This section reports change in volume per atom and distance to the site's neighbours of 6 point defects in crystals that contain arsenic, computed with GFN1-xTB in tblite.

```
crystal	crystal structure	defect	change in volume (%)	mean distance to neighbours (Å)
Al2GaAs3	P3m1	Hg-doped, cell of 24 atoms	1.53	2.6593
Ga3As2P	P3m1	12.5% Bi, +0.5% biaxial strain in the (0001) plane	2.30	2.6295
GaAs	wurtzite	25% C	-11.98	2.2240
Al2Ga3As5	R3m	20% Sn	4.78	2.6764
Al2Ga2SbAs3	Amm2	Zn-doped, cell of 48 atoms	0.40	2.5914
Ga2AsP	Cm	12.5% S	1.72	2.5197
```

In general, the change in volume per atom is larger where the distance to the site's neighbours is larger. The relation is a tendency, not a rule. The tendency does not hold for Hg-doped Al2GaAs3 compared with Ga3As2P with 12.5% Bi. With a larger distance to the site's neighbours (2.6593 Å, against 2.6295 Å for Ga3As2P with 12.5% Bi), Hg-doped Al2GaAs3 has a smaller change in volume per atom, 1.53 % against 2.30 %. In this table the change in volume per atom is largest for Al2Ga3As5 with 20% Sn and smallest for GaAs with 25% C, with values of 4.78 % and -11.98 %.